# Debye temperature and Young's modulus of crystals that contain carbon from calculation

We calculated the Debye temperature and Young's modulus of 10 crystals that contain carbon using MACE-MPA-0 as implemented in MACE 0.3.16, and the results are collected in the following table.

```
crystal           elastic Debye temperature (K)  Young's modulus (GPa)
Ti5Mo2C3N4 (Cm)                          795.32                    422
GeC3 (P-4m2)                             880.42                    376
Hf2Mo2CN3 (P3m1)                         471.09                    293
Ta2SiC (P4/mmm)                          411.00                    275
Ta3C2N (R32)                             392.67                    266
HfNbAl4C6 (C2/m)                         535.01                    191
Ta2Si3C5 (R3m)                           410.17                    148
Hf2Ta3C5 (Cm)                            285.87                    139
Si7Ge7SnC (R3m)                          334.40                     82
Si2GeSnC (Cm)                            311.18                     75
```

A higher Young's modulus is mostly found in crystals whose Debye temperature is also higher. This trend does not hold for every pair, however. Of HfNbAl4C6 and Ta2SiC, HfNbAl4C6 has the higher Debye temperature (535.01 K against 411.00 K), yet its Young's modulus (191 GPa) is lower than that of Ta2SiC (275 GPa). For the 3 crystals that contain nitrogen, the mean Young's modulus amounts to 327 GPa, whereas the other crystals have a mean of 184 GPa. The Young's modulus is highest for Ti5Mo2C3N4 (422 GPa) and lowest for Si2GeSnC (75 GPa).